For 10 films with (0001) faces that contain oxygen, the mean nearest-neighbour distance and surface energy were calculated with MACE-MPA-0, using MACE, and are listed in the table.

\begin{tabular}{lrrrr}
\hline
crystal & crystal structure & film & mean nearest-neighbour distance (Å) & surface energy (J/m²) \\
\hline
TiOF(0001) & R-3m & 5.8 Å & 2.075 & -0.24 \\
Cu3AgO2(0001) & R-3m & 12.3 Å & 1.918 & 0.29 \\
Y2O3(0001) & P-3m1 & 17.7 Å & 2.292 & 0.76 \\
TiZnO3(0001) & R-3 & 18.4 Å & 1.911 & 0.64 \\
Gd2O3(0001) & P-3m1 & 17.9 Å & 2.321 & 0.79 \\
InCu3O2(0001) & R-3m & 13.0 Å & 1.943 & 0.06 \\
AlGaO3(0001) & R-3 & 4.5 Å & 1.823 & 1.08 \\
La2O3(0001) & P-3m1 & 12.1 Å & 2.433 & 0.66 \\
Rh2O3(0001) & R-3c & 14.0 Å & 1.998 & 0.80 \\
SnO2(0001) & P3\_221 & 10.6 Å & 1.960 & 0.35 \\
\hline
\end{tabular}

At 1.08 J/m², the surface energy of AlGaO3(0001) is the highest in the set. At the other end is TiOF(0001), with −0.24 J/m². The surface energy does not follow the mean nearest-neighbour distance in any clear way across this set.